Computed density and mean nearest-neighbour distance: crystals of space group R3m

The density and mean nearest-neighbour distance of 10 crystals of space group R3m in this table come from PET-OMat-S calculations in UPET 0.3.1. The mean atomic mass follows directly from the composition and was not calculated.

```
crystal	density (g/cm³)	mean atomic mass (u)	mean nearest-neighbour distance (Å)
MgZn3O4	4.78	35.6	1.998
Ga4InAs2P3	4.57	63.6	2.420
TiBiO3	7.81	61.0	2.037
TiC	3.66	29.9	1.874
ScTaPd2Pb2	10.74	142.2	2.734
Sc2In2BN5	6.08	40.0	2.186
ZnBeS2	3.33	34.6	2.172
ZnPbAsP	6.00	94.6	2.516
PbTiO3	7.77	60.6	1.999
ScB4N5	3.60	15.8	1.609
```

A higher density is mostly found in crystals whose mean atomic mass is higher. Ga4InAs2P3 does not fit this trend. Its mean atomic mass is higher than that of Sc2In2BN5 (63.6 u against 40.0 u), yet its density is lower (4.57 g/cm³ against 6.08 g/cm³). Although the atoms of Ga4InAs2P3 are heavier than those of Sc2In2BN5, Ga4InAs2P3 is less dense. The reason is volume per atom: 23.12 Å³ for Ga4InAs2P3, 10.93 Å³ for Sc2In2BN5.